The table lists 7 crystals of three elements with their refractive index, static permittivity and band gap. We calculate all values with PBE in VASP.

| crystal | long-wavelength refractive index | static relative permittivity | band gap (eV) |
|---|---|---|---|
| GeSnN2 (R3m) | 2.80 | 11.2 | 0.814 |
| ScInO3 (R32) | 2.18 | 17.6 | 2.754 |
| MgSiN2 (Pna2_1) | 2.09 | 8.8 | 3.993 |
| AlAsO3 (R3m) | 1.99 | 9.5 | 3.799 |
| Na2BrCl (R-3m) | 1.63 | 6.8 | 4.175 |
| KBH4 (F-43m) | 1.52 | 5.3 | 6.192 |
| KMgF3 (cubic perovskite) | 1.43 | 6.9 | 6.972 |

GeSnN2 shows the smallest band gap, 0.814 eV. KMgF3 shows the largest, 6.972 eV. Crystals with a higher refractive index mostly have a smaller band gap. An exception is MgSiN2 against AlAsO3. Its refractive index is higher (2.09 against 1.99), yet its band gap is larger (3.993 eV against 3.799 eV).